Using VASP with PBEsol, the maximum atomic spin moment and mean nearest-neighbour distance were calculated for 18 crystals that contain cobalt. The table below shows what came out.

```json
[
  {"crystal": "Co3NiPtRu5 (P4mm)", "max. spin moment of an atom (μB)": 0.803, "mean nearest-neighbour distance (Å)": 2.54},
  {"crystal": "Co3Ni3Pt2 (P4mm)", "max. spin moment of an atom (μB)": 1.765, "mean nearest-neighbour distance (Å)": 2.53},
  {"crystal": "AlCo (P-3m1)", "max. spin moment of an atom (μB)": 1.770, "mean nearest-neighbour distance (Å)": 2.48},
  {"crystal": "MnCo2Ni4Ru (P-4m2)", "max. spin moment of an atom (μB)": 3.105, "mean nearest-neighbour distance (Å)": 2.48},
  {"crystal": "Mn2FeCoNi10Pd2 (I4/mmm)", "max. spin moment of an atom (μB)": 3.456, "mean nearest-neighbour distance (Å)": 2.46},
  {"crystal": "ZnCo2Ge (Heusler)", "max. spin moment of an atom (μB)": 0.099, "mean nearest-neighbour distance (Å)": 2.45},
  {"crystal": "Co4WMo (F-43m)", "max. spin moment of an atom (μB)": 0.358, "mean nearest-neighbour distance (Å)": 2.44},
  {"crystal": "CoNi4 (I4/m)", "max. spin moment of an atom (μB)": 1.705, "mean nearest-neighbour distance (Å)": 2.44},
  {"crystal": "Mn3GaCo4 (Cmmm)", "max. spin moment of an atom (μB)": 2.744, "mean nearest-neighbour distance (Å)": 2.42},
  {"crystal": "Fe13Co3 (P4/mmm)", "max. spin moment of an atom (μB)": 2.443, "mean nearest-neighbour distance (Å)": 2.42},
  {"crystal": "TlCo2S2 (I4/mmm)", "max. spin moment of an atom (μB)": 0.709, "mean nearest-neighbour distance (Å)": 2.40},
  {"crystal": "Co6Rh (Cmcm)", "max. spin moment of an atom (μB)": 1.762, "mean nearest-neighbour distance (Å)": 2.31},
  {"crystal": "InCo3BiS2 (R-3m)", "max. spin moment of an atom (μB)": 0.289, "mean nearest-neighbour distance (Å)": 2.30},
  {"crystal": "Mn2CoNiP2 (Pmn2_1)", "max. spin moment of an atom (μB)": 2.456, "mean nearest-neighbour distance (Å)": 2.22},
  {"crystal": "FeCo2WP2 (Pmn2_1)", "max. spin moment of an atom (μB)": 1.727, "mean nearest-neighbour distance (Å)": 2.22},
  {"crystal": "Fe2CoPtB2 (Cm)", "max. spin moment of an atom (μB)": 2.168, "mean nearest-neighbour distance (Å)": 2.12},
  {"crystal": "SrCaCo2O5 (Pmmm)", "max. spin moment of an atom (μB)": 2.088, "mean nearest-neighbour distance (Å)": 1.98},
  {"crystal": "Co2NiO4 (spinel)", "max. spin moment of an atom (μB)": 1.228, "mean nearest-neighbour distance (Å)": 1.90}
]
```

The mean nearest-neighbour distance and the maximum atomic spin moment show no clear connection in these results. For Co4WMo the mean nearest-neighbour distance is 2.44 Å, and for Fe13Co3 it is 2.42 Å, which is very close. The maximum atomic spin moment of the two is not close at all: 0.358 μB compared with 2.443 μB. Among these crystals, the mean nearest-neighbour distance is largest for Co3NiPtRu5, where it reaches 2.54 Å. It is smallest for Co2NiO4, at 1.90 Å. Calculations of this kind do not tell us whether all of these crystals can actually be made. Some of them exist only on paper.